The band gap and ionisation energy of films with (010) faces that contain oxygen

Calculations with WC in GPAW gave the band gap and ionisation energy of 6 films with (010) faces that contain oxygen, which are collected in the table below. The crystal structures had been relaxed with PBEsol before these calculations were made.

| crystal | crystal structure | film | band gap (eV) | ionisation energy (eV) |
|---|---|---|---|---|
| NaLiAl2O4(010) | C2/m | 7.1 Å | 3.2 | 5.3 |
| TiO2(010) | Pbca | 9.2 Å | 2.5 | 7.9 |
| HfO2(010) | P2_1/c | 10.3 Å | 1.9 | 3.6 |
| Zn3CdO4(010) | Cm | 8.3 Å | 1.0 | 5.9 |
| GeSnO4(010) | Cmmm | 9.8 Å | 0.8 | 7.1 |
| Ta2O5(010) | – | 13 Å, O at the surface | 0.7 | 5.6 |

No clear relation between the ionisation energy and the band gap was apparent in this table. The largest band gap in the table was that of NaLiAl2O4(010) (3.2 eV), and the smallest was that of Ta2O5(010) (0.7 eV).